### Films that contain sulfur compared by surface energy and minimum direct gap

Below are surface energy and minimum direct gap for 8 films that contain sulfur. All numbers come from r2SCAN+D4 calculations run in the unnamed code.

```
crystal,crystal structure,film,surface energy (J/m²),minimum direct gap (eV)
AgGaS2(110),I-42d,4.1 Å,0.514,3.06
KAuS(100),Cmcm,9.4 Å,0.295,2.43
Zn2Cd2SeS3(11-20),R3m,6.0 Å,0.566,2.29
In2S3(10-10),R-3c,7.6 Å,0.450,1.95
InAg2BS4(100),I-4,11.1 Å,0.834,1.70
CaCu2S2(11-20),P-3m1,11.5 Å,0.802,1.59
Ga4CdBi4S(010),R3m,4.4 Å,0.386,1.46
Ag2S3(100),Fdd2,6.0 Å,0.544,1.31
```

Of all entries, InAg2BS4(100) has the highest surface energy (0.834 J/m²) and KAuS(100) the lowest (0.295 J/m²). Within this set, the surface energy cannot be read off from the minimum direct gap.